This entry gives effective hole mass and minimum optical phonon frequency for 7 crystals of space group P-43m. The values come from PBEsol calculations in GPAW 26.7.0.

```
crystal     hole mass (mₑ)  min. optical phonon at Γ (cm⁻¹)
TaCu3S4              0.762                             87.6
Al3InP4              0.350                             91.2
Mg3Ag2Te4            0.202                             22.2
Cd4TeS3              0.205                             45.1
BaNa3LuSe4           1.173                             38.3
NbCu3Se4             0.581                             75.1
Al4AsP3              0.310                            113.3
```

For effective hole mass, the top value is 1.173 mₑ, for BaNa3LuSe4. The bottom value is 0.202 mₑ, for Mg3Ag2Te4. The effective hole mass does not follow the minimum optical phonon frequency in any clear way in these data.